# Computed elastic constant C44, maximum atomic spin moment and shear modulus, crystals that contain oxygen

Entries: 17 crystals that contain oxygen. Columns: elastic constant C44, maximum atomic spin moment and shear modulus, as calculated with PBEsol in the unnamed code.

```
crystal        structure  C44 (GPa)  max. spin moment of an atom (μB)  shear modulus (GPa)
Mn2AlAgO4          I-42m         24                             4.079                 14.8
Gd2O3              P-4m2         28                             6.754                 45.9
Ba2Fe2Se2Cl2O     I4/mmm         30                             3.374                 17.6
TiNi4PbO8          F-43m         40                             1.447                 38.7
ZnCuO2             P-4m2         48                             0.460                 28.8
Ca2LaRuO6            R-3         51                             1.504                 56.2
LaScFeBiO6            R3         54                             3.670                 57.6
Ba2InOsO6          Fm-3m         73                             1.272                 81.1
Ca3MnO4           P4/mmm         76                             4.115                 76.5
Ba2ZrRuO6          Fm-3m         81                             1.052                 97.0
TiAlO3               R3c         87                             0.679                 89.6
MoSnO4            I4_1md         96                             1.155                 90.3
Ba2NbFeO6         P4/mmm         96                             3.088                 88.7
ScCrFeCoO6            R3        104                             3.634                 85.1
Ba2TiRuO6         P4/mmm        109                             0.172                102.5
Mg4VO5              I4/m        116                             2.276                118.3
Ba2MnFeO6         P4/mmm        124                             2.695                102.0
```

The elastic constant C44 is highest for Ba2MnFeO6 and lowest for Mn2AlAgO4, at 124 GPa and 24 GPa. Where the shear modulus is higher, the elastic constant C44 is higher in most cases. Not every pair follows this. For Ba2ZrRuO6 the shear modulus is 97.0 GPa, for ScCrFeCoO6 it is 85.1 GPa, yet the elastic constant C44 of Ba2ZrRuO6, at 81 GPa, is lower than the 104 GPa of ScCrFeCoO6. Likewise, Gd2O3 has a higher shear modulus than ZnCuO2 (45.9 GPa against 28.8 GPa) while its elastic constant C44 (28 GPa) is lower than that of ZnCuO2 (48 GPa).